# Computed maximum atomic spin moments of crystals that contain lead

For 6 crystals that contain lead, we calculated maximum atomic spin moments with HSEsol as implemented in the unnamed code, and the results are collected below. For the structures, we relied on a prior relaxation with PBE. Unlike the other columns, the mean atomic mass needs no calculation, since the formula fixes it.

```
crystal     structure  max. spin moment of an atom (μB)  mean atomic mass (u)
TiNbPb2O6      P4/mmm                               0.2                  65.1
Sc2CuPbO6       P-6m2                               0.6                  45.7
HfRuPb2O6        C2/m                               1.2                  79.0
BaRu2PbO6        Imm2                               1.1                  64.3
BaSrRuPbO6        I-4                               1.6                  62.9
RuPbO3           Imma                               1.1                  71.3
```

At one end of the maximum atomic spin moment range we find BaSrRuPbO6 with 1.6 μB, and at the other end TiNbPb2O6 with 0.2 μB. In this table, the mean atomic mass and the maximum atomic spin moment show no clear relation to each other. With mean atomic masses of 65.1 u and 64.3 u, TiNbPb2O6 and BaRu2PbO6 are almost alike in this respect, yet their maximum atomic spin moments differ clearly (0.2 μB and 1.1 μB).